## Table of mean nearest-neighbour distance and density of states near the Fermi level for single layers that contain sulfur

Here are 14 single layers that contain sulfur. For each one we give the mean nearest-neighbour distance and density of states near the Fermi level, calculated with PBEsol in VASP 6.6.1.

```
crystal      mean nearest-neighbour distance (Å)  DOS within 0.2 eV of the Fermi level (states/eV per atom)
V2SnS6                                     2.388                                                        0.7
MnS                                        2.215                                                        0.7
TaMoTe2S2                                  2.515                                                        0.6
HfWSe2S2                                   2.478                                                        0.6
NbWSeS3                                    2.429                                                        0.5
MoSnTe2S2                                  2.535                                                        0.4
TiMo2Se3S3                                 2.433                                                        0.4
SrHfS6                                     2.604                                                        0.3
HfReSe2S2                                  2.450                                                        0.3
ZrSn2Te4SeS                                2.736                                                        0.3
Zr3Te2Se3S                                 2.669                                                        0.2
ZrPbSe2S2                                  2.600                                                        0.2
Hf2TeSe2S                                  2.619                                                        0.2
LuTaSe2S2                                  2.512                                                        0.1
```

Crystals with a larger mean nearest-neighbour distance tend to have a lower density of states near the Fermi level. Take ZrSn2Te4SeS and LuTaSe2S2. The mean nearest-neighbour distance of ZrSn2Te4SeS is larger, 2.736 Å against 2.512 Å. But its density of states near the Fermi level is higher, 0.3 states/eV per atom against 0.1 states/eV per atom. Of all crystals here, ZrSn2Te4SeS has the largest mean nearest-neighbour distance: 2.736 Å. MnS has the smallest mean nearest-neighbour distance: 2.215 Å.